GPAW was used with PBE0@PBE to calculate band gaps. The calculations cover 15 crystals that contain aluminium. The table below gives the results. The structures used here come from a prior relaxation with PBEsol. The mean atomic mass is fixed by the composition. The calculations play no part in it.

```
crystal             mean atomic mass (u)  band gap (eV)
AlInO3 (R3)                           38          4.784
AlBAs2 (R3m)                          47          1.720
Zn2AlGa3O8 (R-3m)                     35          5.406
AlAsO4 (P3_221)                       28          6.777
InAlSb2 (I-42d)                       96          1.817
Li3AlGa2S6 (C2/m)                     32          3.103
Al7GaN8 (Cm)                          23          5.828
YAlO3 (I4/mcm)                        33          6.263
AlN (NiAs type)                       20          6.897
Al2Ga5BiO12 (R3)                      40          4.092
AlInO3 (R3c)                          38          4.751
Al2GaIn3As3P3 (Cm)                    65          2.445
YAlIn2N4 (Pm)                         50          2.496
AlBiS3 (R3c)                          66          2.698
AlGa4InAs6 (Cm)                       73          1.910
```

Of all crystals in the table, AlN has the largest band gap, with 6.897 eV. AlBAs2 has the smallest, with 1.720 eV. In this table, a larger band gap tends to go with a lower mean atomic mass. The tendency has exceptions. Compare AlInO3 (R3) with Li3AlGa2S6. The band gap is 4.784 eV for AlInO3 (R3) and 3.103 eV for Li3AlGa2S6, so it is larger for AlInO3 (R3). The mean atomic mass is 38 u for AlInO3 (R3) and 32 u for Li3AlGa2S6, which is higher for AlInO3 (R3). These calculations do not show whether all of the crystals can be made. Some of them exist only on paper.